Calculated substitution energy, change in volume per atom, density of states near the Fermi level and distance to the site's neighbours of point defects in crystals that contain tin

The table below collects the substitution energy, change in volume per atom, density of states near the Fermi level and distance to the site's neighbours for 7 point defects in crystals that contain tin. Every value comes from an HSE06 calculation carried out in the unnamed code.

| crystal | crystal structure | defect | substitution energy (eV) | change in volume (%) | DOS within 0.4 eV of the Fermi level (states/eV per atom) | mean distance to neighbours (Å) |
|---|---|---|---|---|---|---|
| CoSn2 | I4/mcm | Ni-doped, cell of 24 atoms | -0.87 | 0.567 | 0.33 | 2.7194 |
| V3Sn | Pm-3n | Mo-doped, cell of 32 atoms | -0.05 | 0.420 | 0.83 | 2.8652 |
| Pd5GeSn | P4/mmm | Cd-doped, cell of 28 atoms | 0.81 | 0.137 | 0.18 | 2.8581 |
| AuSn | NiAs type | Cu-doped, cell of 32 atoms | 0.20 | -1.017 | 0.29 | 2.7750 |
| Mo3Sn | Pm-3n | Ga-doped, cell of 32 atoms | -0.95 | -1.091 | 0.45 | 2.7678 |
| In3Au4Sn3 | P3m1 | Cu-doped, cell of 30 atoms | 0.48 | -1.139 | 0.32 | 2.7609 |
| RhSn2 | I4/mcm | Ga-doped, cell of 24 atoms | -0.04 | -1.141 | 0.29 | 3.1778 |

The density of states near the Fermi level is highest for Mo-doped V3Sn, with 0.83 states/eV per atom, and lowest for Cd-doped Pd5GeSn, with 0.18 states/eV per atom. In general, the density of states near the Fermi level runs against the substitution energy: where the substitution energy is higher, the density of states near the Fermi level is usually lower. One departure from this trend is Cu-doped In3Au4Sn3: its substitution energy of 0.48 eV is higher than that of Ga-doped RhSn2 (-0.04 eV), yet its density of states near the Fermi level, 0.32 states/eV per atom, is higher than the 0.29 states/eV per atom of Ga-doped RhSn2. All defects are neutral, and their energies refer to atoms exchanged with the pure elements.